For each of 11 selenium vacancies, the table lists the outward shift of the neighbours, defect formation energy and maximum shift of a host atom. These are computed values, obtained with MACE-MPA-0 as implemented in MACE 0.3.16.

```
crystal      crystal structure                                                       defect  mean outward shift of neighbours (Å)  defect formation energy (eV)  max. shift of a host atom (Å)
RbLuSe2                   R-3m                                 Se vacancy, cell of 27 atoms                                 0.205                          3.98                          0.205
PtSn2Se3S3                   –            Se vacancy (site 1 of 3), sheet, cell of 26 atoms                                 0.154                          1.33                          0.245
Pb4Se3S                 P4/mmm                   Se vacancy (site 1 of 2), cell of 31 atoms                                -0.019                          2.08                          0.202
BiSbTeSe2                    –  Se vacancy (next to 2 Bi and 1 Sb), sheet, cell of 19 atoms                                -0.055                          1.36                          0.209
BiSb3Te3Se3                  –  Se vacancy (next to 1 Bi and 5 Sb), sheet, cell of 19 atoms                                -0.137                          1.35                          0.270
Zn5HgSe6                    Pm                   Se vacancy (site 3 of 6), cell of 23 atoms                                -0.213                          3.67                          1.427
Cd6TeSe5                    Cm                   Se vacancy (site 3 of 5), cell of 23 atoms                                -0.275                          2.58                          1.123
Cd6Se5S                     Cm                   Se vacancy (site 5 of 5), cell of 23 atoms                                -0.285                          2.64                          0.803
PdSeO3                       –                          Se vacancy, sheet, cell of 19 atoms                                -0.295                          3.29                          0.730
Cd2SeS                     R3m                                 Se vacancy, cell of 27 atoms                                -0.333                          2.43                          0.691
ZnHgTeSe                  P3m1                                 Se vacancy, cell of 35 atoms                                -0.381                          1.70                          0.790
```

In most cases, the crystals with a larger maximum shift of a host atom are those with a smaller outward shift of the neighbours. Compare the Se vacancy in Zn5HgSe6 with the Se vacancy in Cd2SeS. The maximum shift of a host atom of the Se vacancy in Zn5HgSe6 is larger (1.427 Å against 0.691 Å), while its outward shift of the neighbours is larger (-0.213 Å against -0.333 Å), contrary to the tendency. With a maximum shift of a host atom of 0.205 Å for the Se vacancy in RbLuSe2 and 0.209 Å for the Se vacancy in BiSbTeSe2, the two are almost equal in maximum shift of a host atom. Their outward shift of the neighbours, however, differs clearly: 0.205 Å against -0.055 Å. The defects are neutral, and their energies are for atoms exchanged with the pure elements.